### The outward shift of the neighbours and maximum shift of a host atom of point defects in crystals that contain boron

The table below lists the outward shift of the neighbours and maximum shift of a host atom of 14 point defects in crystals that contain boron, all calculated with PBEsol in Quantum ESPRESSO 7.5.

```json
[
  {"crystal": "B6P5N", "crystal structure": "Cm", "defect": "P vacancy (site 3 of 3), cell of 35 atoms", "mean outward shift of neighbours (Å)": 0.03, "max. shift of a host atom (Å)": 0.19},
  {"crystal": "AlBN2", "crystal structure": "P3m1", "defect": "B vacancy, −1% biaxial strain in the (0001) plane, cell of 35 atoms", "mean outward shift of neighbours (Å)": 0.28, "max. shift of a host atom (Å)": 0.38},
  {"crystal": "Al3B5N8", "crystal structure": "Cm", "defect": "Al vacancy (site 1 of 3), cell of 31 atoms", "mean outward shift of neighbours (Å)": 0.02, "max. shift of a host atom (Å)": 0.19},
  {"crystal": "Al2BN3", "crystal structure": "–", "defect": "B vacancy, sheet, cell of 23 atoms", "mean outward shift of neighbours (Å)": 0.07, "max. shift of a host atom (Å)": 0.68},
  {"crystal": "HfTiB4", "crystal structure": "P6/mmm", "defect": "Ti vacancy, cell of 23 atoms", "mean outward shift of neighbours (Å)": 0.00, "max. shift of a host atom (Å)": 0.02},
  {"crystal": "BPO4", "crystal structure": "I-4", "defect": "P-on-B antisite, cell of 30 atoms", "mean outward shift of neighbours (Å)": 0.14, "max. shift of a host atom (Å)": 0.68},
  {"crystal": "Ga2B3N5", "crystal structure": "Cm", "defect": "N vacancy (site 2 of 5), cell of 29 atoms", "mean outward shift of neighbours (Å)": 0.15, "max. shift of a host atom (Å)": 0.30},
  {"crystal": "Al3BAs2P2", "crystal structure": "P3m1", "defect": "As-on-Al antisite (next to 4 As), cell of 32 atoms", "mean outward shift of neighbours (Å)": 0.12, "max. shift of a host atom (Å)": 0.12},
  {"crystal": "Al3Ga2BN6", "crystal structure": "P31m", "defect": "Al-on-Ga antisite, cell of 36 atoms", "mean outward shift of neighbours (Å)": -0.05, "max. shift of a host atom (Å)": 0.06},
  {"crystal": "B2PN", "crystal structure": "P3m1", "defect": "P-on-N antisite, cell of 36 atoms", "mean outward shift of neighbours (Å)": 0.24, "max. shift of a host atom (Å)": 0.26},
  {"crystal": "SrB6", "crystal structure": "Pm-3m", "defect": "Sr vacancy, cell of 55 atoms", "mean outward shift of neighbours (Å)": -0.01, "max. shift of a host atom (Å)": 0.01},
  {"crystal": "TiNbB4", "crystal structure": "P6/mmm", "defect": "Ti vacancy, cell of 23 atoms", "mean outward shift of neighbours (Å)": -0.03, "max. shift of a host atom (Å)": 0.03},
  {"crystal": "Al3BAs4", "crystal structure": "R3m", "defect": "As-on-B antisite, cell of 32 atoms", "mean outward shift of neighbours (Å)": 0.29, "max. shift of a host atom (Å)": 0.36},
  {"crystal": "CaB6", "crystal structure": "Pm-3m", "defect": "Ca vacancy, cell of 55 atoms", "mean outward shift of neighbours (Å)": 0.00, "max. shift of a host atom (Å)": 0.01}
]
```

One trend stands out: when the maximum shift of a host atom is larger, the outward shift of the neighbours is in most cases larger too. Looking closely, the B vacancy in Al2BN3 and the P-on-N antisite in B2PN do not fit the pattern. The maximum shift of a host atom is 0.68 Å for the B vacancy in Al2BN3 and 0.26 Å for the P-on-N antisite in B2PN, while the outward shift of the neighbours is 0.07 Å for the B vacancy in Al2BN3 and 0.24 Å for the P-on-N antisite in B2PN, so the outward shift of the neighbours of the B vacancy in Al2BN3 is smaller.